**Calculated maximum shift of a host atom and outward shift of the neighbours of point defects in crystals that contain germanium**

Using PET-OMat-S in UPET, we calculated the maximum shift of a host atom and outward shift of the neighbours of 9 point defects in crystals that contain germanium, and the results are collected in the table below.

<table>
<tr><th>crystal</th><th>crystal structure</th><th>defect</th><th>max. shift of a host atom (Å)</th><th>mean outward shift of neighbours (Å)</th></tr>
<tr><td>SiGe4Sn3</td><td>P3m1</td><td>Sn vacancy (site 1 of 3), cell of 31 atoms</td><td>0.6</td><td>-0.52</td></tr>
<tr><td>Si7Ge3</td><td>Cm</td><td>Si vacancy (site 1 of 7), cell of 29 atoms</td><td>1.5</td><td>-0.51</td></tr>
<tr><td>Ge7C</td><td>C2/m</td><td>C vacancy, cell of 31 atoms</td><td>1.7</td><td>-0.23</td></tr>
<tr><td>Si2Ge5Sn</td><td>R3m</td><td>Ge vacancy (site 4 of 5), cell of 31 atoms</td><td>0.4</td><td>-0.21</td></tr>
<tr><td>Si5Ge2</td><td>Cm</td><td>Ge-on-Si antisite (site 9 of 10), cell of 28 atoms</td><td>0.0</td><td>0.04</td></tr>
<tr><td>Si7Ge5</td><td>P3m1</td><td>Ge-on-Si antisite (site 2 of 7), cell of 36 atoms</td><td>0.0</td><td>0.04</td></tr>
<tr><td>Si5Ge3</td><td>Pmm2</td><td>Ge-on-Si antisite (next to 2 Ge and 2 Si), +1.5% biaxial strain in the (001) plane, cell of 32 atoms</td><td>0.0</td><td>0.04</td></tr>
<tr><td>SiGe7</td><td>P3m1</td><td>Ge-on-Si antisite, cell of 72 atoms</td><td>0.1</td><td>0.05</td></tr>
<tr><td>Si5GeN8</td><td>I-4</td><td>Si vacancy (site 2 of 2), cell of 27 atoms</td><td>0.3</td><td>0.23</td></tr>
</table>

No crystal in the table has an outward shift of the neighbours above that of the Si vacancy in Si5GeN8, which comes to 0.23 Å, and none falls below that of the Sn vacancy in SiGe4Sn3, at -0.52 Å. A larger maximum shift of a host atom tends to go with a smaller outward shift of the neighbours in this table.

The comparison of the Si vacancy in Si5GeN8 with the Ge-on-Si antisite in Si5Ge2 goes against the trend. With 0.3 Å to 0.0 Å, the Si vacancy in Si5GeN8 has the larger maximum shift of a host atom, but with 0.23 Å to 0.04 Å, its outward shift of the neighbours is the larger of the two. The same thing happens with the C vacancy in Ge7C and the Sn vacancy in SiGe4Sn3, whose maximum shifts of a host atom are 1.7 Å and 0.6 Å respectively. Despite the larger maximum shift of a host atom, the C vacancy in Ge7C ends up with an outward shift of the neighbours of -0.23 Å, which is larger than the -0.52 Å of the Sn vacancy in SiGe4Sn3.